### Crystals that contain selenium and their calculated degree of spin polarisation near the Fermi level and density of states near the Fermi level

Listed below are the degree of spin polarisation near the Fermi level and density of states near the Fermi level of 7 crystals that contain selenium. The numbers come from calculations with r2SCAN as the method and the unnamed code as the code. The structures used here had been relaxed beforehand with a different method, rVV10. The mean atomic mass in the table is not a calculated result but follows directly from the formula.

<table>
<tr><th>crystal</th><th>structure</th><th>degree of spin polarisation (%)</th><th>mean atomic mass (u)</th><th>DOS within 0.2 eV of the Fermi level (states/eV per atom)</th></tr>
<tr><td>Mn2SbPSe6</td><td>R3</td><td>98</td><td>73.64</td><td>0.291</td></tr>
<tr><td>ReSnSe2S2</td><td>Cm</td><td>25</td><td>87.83</td><td>0.338</td></tr>
<tr><td>ReMoSe3S</td><td>P3m1</td><td>70</td><td>91.86</td><td>0.389</td></tr>
<tr><td>TaMnTe2Se2</td><td>P-6m2</td><td>1</td><td>108.17</td><td>0.426</td></tr>
<tr><td>MnFeSeS</td><td>Pmm2</td><td>10</td><td>55.45</td><td>0.558</td></tr>
<tr><td>ReMoSe4</td><td>P-6m2</td><td>90</td><td>99.67</td><td>0.645</td></tr>
<tr><td>TaCrTe2Se2</td><td>P-6m2</td><td>29</td><td>107.68</td><td>0.739</td></tr>
</table>

Between the density of states near the Fermi level and the degree of spin polarisation near the Fermi level, no consistent trend can be seen here. The highest degree of spin polarisation near the Fermi level in this set belongs to Mn2SbPSe6 (98 %) and the lowest to TaMnTe2Se2 (1 %).